Here we look at 6 films with (001) faces. Their surface energy and mean nearest-neighbour distance, given in the table, come from calculations with rev-vdW-DF2 carried out in CP2K 2026.2.

| crystal | crystal structure | film | surface energy (J/m²) | mean nearest-neighbour distance (Å) |
|---|---|---|---|---|
| HfTa2C3(001) | I4/mmm | 13.5 Å | 2.1 | 2.188 |
| ZrHfN2(001) | I4_1/amd | 9.1 Å | 1.9 | 2.197 |
| Sr2PdO3(001) | Immm | 6.4 Å | 0.8 | 2.224 |
| WSi2(001) | I4/mmm | 11.7 Å | 2.7 | 2.584 |
| VPt2(001) | Immm | 8.4 Å | 2.6 | 2.684 |
| CuAgAu2Sn2(001) | Immm | 13.5 Å | 0.7 | 2.791 |

The surface energy is highest for WSi2(001), at 2.7 J/m², and lowest for CuAgAu2Sn2(001), at 0.7 J/m². No clear connection between the mean nearest-neighbour distance and the surface energy can be read from these values.